## Results for films that contain zinc: band gap and electron affinity

Below are 8 films that contain zinc. Their band gap and electron affinity come from PBE calculations run in GPAW. Structural relaxation was done first, with r2SCAN, and the calculations here were run on the resulting structures.

<table>
<tr><th>crystal</th><th>crystal structure</th><th>film</th><th>band gap (eV)</th><th>electron affinity (eV)</th></tr>
<tr><td>Zn2BeSeS2(010)</td><td>Imm2</td><td>22.2 Å</td><td>2.6</td><td>3.206</td></tr>
<tr><td>ZnCdTe2(11-20)</td><td>P3m1</td><td>8.8 Å</td><td>1.8</td><td>3.516</td></tr>
<tr><td>ZnS(001)</td><td>P4_2/mnm</td><td>11.4 Å</td><td>2.5</td><td>3.609</td></tr>
<tr><td>ZnCd2Te3(100)</td><td>Imm2</td><td>8.9 Å</td><td>1.6</td><td>3.651</td></tr>
<tr><td>ZnCdSe2(11-20)</td><td>P3m1</td><td>8.2 Å</td><td>1.8</td><td>4.008</td></tr>
<tr><td>MgZn2Se3(010)</td><td>Imm2</td><td>18.3 Å</td><td>1.9</td><td>4.074</td></tr>
<tr><td>Zn2SnO4(010)</td><td>Pbam</td><td>14.6 Å</td><td>1.3</td><td>4.820</td></tr>
<tr><td>ZnSiP2(110)</td><td>I-42d</td><td>5.7 Å</td><td>0.3</td><td>5.146</td></tr>
</table>

Of the crystals in the table, ZnSiP2(110) has the largest electron affinity, 5.146 eV, and Zn2BeSeS2(010) the smallest, 3.206 eV. As a tendency, the crystals with the larger band gaps are those with the smaller electron affinities, with some exceptions. This does not hold for MgZn2Se3(010) against ZnCd2Te3(100). With 1.9 eV its band gap is larger than the 1.6 eV of ZnCd2Te3(100), but its electron affinity is larger: 4.074 eV compared with 3.651 eV.